Calculated band gaps of crystals that contain selenium

For this exercise, 6 crystals that contain selenium were calculated with r2SCAN in GPAW 26.7.0, and the table gives their band gaps. Before these calculations, the structures were relaxed with a different method, r2SCAN+D3(BJ). Unlike the other columns, the mean atomic mass comes straight from the formula and not from the calculations.

| crystal | structure | mean atomic mass (u) | band gap (eV) |
|---|---|---|---|
| GeSeS | P3m1 | 61.22 | 0.30 |
| TiTaSe4 | P-3m1 | 90.78 | 0.00 |
| ZrTaSe4 | P-3m1 | 98.01 | 0.00 |
| HfSn3Se8 | P-3m1 | 97.20 | 0.45 |
| MoTeSe | P-3m1 | 100.84 | 0.57 |
| ZnSe | P4/nmm | 72.18 | 2.09 |

For this set, the band gap and the mean atomic mass appear to be unrelated.